### Calculated lattice parameter c, lattice parameter b and Poisson's ratio across crystals of space group P2/m that contain phosphorus

For 6 crystals of space group P2/m that contain phosphorus, we calculated lattice parameter c, lattice parameter b and Poisson's ratio with PET-OMAD-S as implemented in UPET, and the results are collected below.

| crystal | c (Å) | b (Å) | Poisson's ratio |
|---|---|---|---|
| Ti4Sb2AsP | 6.6946 | 3.6345 | 0.30 |
| Sn2Pb2P2BrCl | 7.6190 | 4.1364 | 0.32 |
| Y4Sb2AsP | 7.2979 | 4.1373 | 0.26 |
| SnPbPCl | 7.4323 | 4.1332 | 0.32 |
| Lu4Sb2AsP | 7.4523 | 3.9589 | 0.34 |
| Sc4Sb2AsP | 6.9628 | 3.8784 | 0.27 |

At one end of the Poisson's ratio range we find Lu4Sb2AsP with 0.34, and at the other end Y4Sb2AsP with 0.26. On the whole, the Poisson's ratio follows the lattice parameter c: a crystal with a larger lattice parameter c usually has a higher Poisson's ratio. The tendency does not hold for Y4Sb2AsP and Ti4Sb2AsP. The lattice parameter c is 7.2979 Å for Y4Sb2AsP and 6.6946 Å for Ti4Sb2AsP, while the Poisson's ratio is 0.26 and 0.30 respectively, so the Poisson's ratio of Y4Sb2AsP is lower.